This entry collects the surface energy, band gap and density of states near the Fermi level of 12 films with (11-20) faces. All values come from PBEsol calculations run in ABINIT 10.8.3.

\begin{tabular}{lrrrrr}
\hline
crystal & crystal structure & film & surface energy (J/m²) & band gap (eV) & DOS within 0.2 eV of the Fermi level (states/eV per atom) \\
\hline
VGe2Sb(11-20) & R3m & 5.5 Å & 0.70 & 0.00 & 0.52 \\
K2Sn2TeC(11-20) & P3m1 & 3.8 Å & 0.18 & 0.00 & 0.66 \\
PtTeSe(11-20) & P3m1 & 5.9 Å & 0.86 & 0.00 & 0.34 \\
InAg(11-20) & WC type & 7.9 Å & 0.56 & 0.00 & 0.33 \\
Ag(11-20) & R-3m & 8.6 Å & 1.19 & 0.00 & 0.34 \\
Ti2C(11-20) & R-3m & 7.6 Å & 3.18 & 0.00 & 1.03 \\
CaSi2(11-20) & R-3m & 3.8 Å & 0.95 & 0.00 & 0.47 \\
BaSi2(11-20) & P-3m1 & 6.1 Å & 0.66 & 0.00 & 0.53 \\
Al4Ag3(11-20) & R3m & 7.3 Å & 1.07 & 0.00 & 0.37 \\
NbN(11-20) & WC type & 5.9 Å & 3.18 & 0.00 & 0.61 \\
WSiC2(11-20) & P3m1 & 4.6 Å & 2.24 & 0.00 & 0.42 \\
AlAg(11-20) & R-3m & 8.7 Å & 1.05 & 0.00 & 0.42 \\
\hline
\end{tabular}

Across these crystals, knowing the surface energy says little about the density of states near the Fermi level.